## Mean nearest-neighbour distance, net spin moment per atom and density for a set of crystals of space group Pm

Unnamed-code calculations at the PBEsol level gave the mean nearest-neighbour distance, net spin moment per atom and density of 9 crystals of space group Pm shown in the table.

```
crystal       mean nearest-neighbour distance (Å)  net moment per atom (μB)  density (g/cm³)
CoRu                                        2.516                     0.425             11.2
MnFeCoNi6Pd3                                2.480                     1.106              9.8
Ni5Pd3                                      2.479                     0.544             10.4
Co10NiRh5                                   2.465                     1.286             10.4
LaYCo4Cu4As4                                2.460                     0.129              8.4
V3Mn3Sn2                                    2.418                     0.475              8.2
Ba2VBiO6                                    2.043                     0.040              5.8
Mg3CoO4                                     1.960                     0.000              3.5
CdCo3O4                                     1.949                     1.105              6.2
```

There is a tendency for the mean nearest-neighbour distance to be larger in crystals whose density is higher. The trend is broken by Co10NiRh5 and MnFeCoNi6Pd3. With 10.4 g/cm³, Co10NiRh5 has a higher density than MnFeCoNi6Pd3 with 9.8 g/cm³, but the mean nearest-neighbour distance of Co10NiRh5 (2.465 Å) is smaller than that of MnFeCoNi6Pd3 (2.480 Å). The 3 crystals that contain oxygen have a mean density of 5.2 g/cm³. For the others, the mean is 9.7 g/cm³. It should be kept in mind that these calculations do not establish whether each crystal can be made, and some are known only on paper.